## The electron affinity, minimum direct gap and ionisation energy of films that contain silicon

The table below collects the electron affinity, minimum direct gap and ionisation energy of 9 films that contain silicon, all of them calculated with PBE in GPAW 26.7.0. The crystal structures used here had been relaxed beforehand with PBEsol.

| crystal | crystal structure | film | electron affinity (eV) | minimum direct gap (eV) | ionisation energy (eV) |
|---|---|---|---|---|---|
| Si2N2O(110) | Cmc2_1 | 9.4 Å | 2.8 | 3.9 | 6.49 |
| Si3Ge(110) | Pmn2_1 | 10.4 Å, H-capped | 3.6 | 1.6 | 4.94 |
| SiGeSn(001) | C2/m | 5.3 Å, H-capped | 3.4 | 1.4 | 4.81 |
| Si5Ge(100) | I-4m2 | 7.7 Å, H-capped | 3.4 | 1.3 | 4.62 |
| SiTe2(110) | I-42d | 6.7 Å | 3.8 | 1.1 | 4.84 |
| SiGeSn2O8(100) | Cmm2 | 9.6 Å | 6.0 | 1.0 | 6.98 |
| Cd2Si2AsP3(11-20) | – | 8 Å, As at the surface | 4.5 | 0.7 | 5.00 |
| SiGe2Pb(11-20) | R3m | 4.2 Å | 4.2 | 0.6 | 4.61 |
| Si5C(100) | I-4m2 | 5.4 Å, H-capped | 3.7 | 0.4 | 4.07 |

Among these crystals the minimum direct gap is largest for Si2N2O(110), at 3.9 eV, and smallest for Si5C(100), at 0.4 eV. The electron affinity and the minimum direct gap tend to run in opposite directions: where the electron affinity is larger, the minimum direct gap is mostly smaller. A departure from this tendency is seen for SiGeSn2O8(100) and Si5C(100). Of the two, SiGeSn2O8(100) has the larger electron affinity, 6.0 eV compared with 3.7 eV, whereas its minimum direct gap, 1.0 eV, is larger than the 0.4 eV of Si5C(100).